# Shear modulus and bulk modulus of crystals of space group C2 that contain oxygen

The table lists the shear modulus and bulk modulus of 13 crystals of space group C2 that contain oxygen, calculated with MACE-MPA-0+D3(BJ) in MACE.

```
crystal       shear modulus (GPa)  bulk modulus (GPa)
ScHf2AlO7                   72.02               149.2
LaAlSi2O7                   71.53               145.0
LaLuNb2O8                   57.21               137.3
LaScNb2O8                   49.98               142.2
Si3CO8                      49.30                37.4
Lu4SO5                      48.68               123.7
ZnCdP2O7                    44.38               118.7
SiGe3C2O4                   43.43                83.0
Li4Cd2SiGeO8                31.62                79.6
SiSn2PbO8                   28.26               101.0
Na3LiNb4O12                 24.33                70.0
ZrSi4GeO12                  21.14                34.1
TiSi2SnO8                    7.88                19.4
```

The shear modulus and the bulk modulus tend to rise together: a higher shear modulus usually comes with a higher bulk modulus. Si3CO8 runs against this tendency: its shear modulus is higher than that of SiSn2PbO8 (49.30 GPa against 28.26 GPa), yet its bulk modulus is lower (37.4 GPa against 101.0 GPa). The lowest shear modulus belongs to TiSi2SnO8 (7.88 GPa), the highest shear modulus to ScHf2AlO7 (72.02 GPa).